# Calculated maximum zone-centre phonon frequency without LO shift, minimum optical phonon frequency, formation energy and volume per atom for a set of crystals that contain selenium

For each of 11 crystals that contain selenium, we calculated the maximum zone-centre phonon frequency without LO shift, minimum optical phonon frequency, formation energy and volume per atom with LDA, using VASP 6.6.1.

```
crystal             max. phonon at Γ, no LO shift (cm⁻¹)  min. optical phonon at Γ (cm⁻¹)  formation energy (eV/atom)  volume per atom (Å³)
TlSe (I4/mcm)                                        196                            19.92                      -0.230                26.333
Zn4Te3Se (P-43m)                                     199                            53.27                      -0.443                25.688
ZnHgSe2 (P3m1)                                       216                            28.73                      -0.388                24.791
Zn5TeSe4 (R3m)                                       246                            32.12                      -0.590                22.745
ZrHf2TiSe8 (P-42m)                                   262                           -45.88                      -1.016                22.009
AgAuSeS (R3m)                                        287                            23.49                       0.105                22.596
Zn2SeS (P3m1)                                        313                            59.48                      -0.764                20.154
Mg4TeSe2S (Amm2)                                     325                            44.82                      -1.175                26.118
Mg5SeS4 (I4/mmm)                                     354                            77.99                      -1.532                17.462
MoSe2 (P6_3/mmc)                                     356                            28.25                      -0.727                19.462
AlCuSeS (R3m)                                        528                            53.01                      -0.707                19.229
```

The largest volume per atom in the table, 26.333 Å³, is found for TlSe. At the other end, Mg5SeS4 has the smallest volume per atom, 17.462 Å³. Where the maximum zone-centre phonon frequency without LO shift is higher, the volume per atom is usually smaller. The rule does not hold for every pair. Although Mg4TeSe2S has the higher maximum zone-centre phonon frequency without LO shift (325 cm⁻¹, compared with 246 cm⁻¹ for Zn5TeSe4), its volume per atom of 26.118 Å³ is larger than the 22.745 Å³ of Zn5TeSe4. The 3 crystals that contain tellurium have a mean volume per atom of 24.850 Å³, compared with 21.505 Å³ for the rest.

As is usual for LDA, the calculated volumes tend to be slightly too small, and the densities correspondingly slightly too high. The phonon frequencies below include negative numbers. These are the usual way of writing imaginary frequencies, and their presence means that this form of the structure is not stable.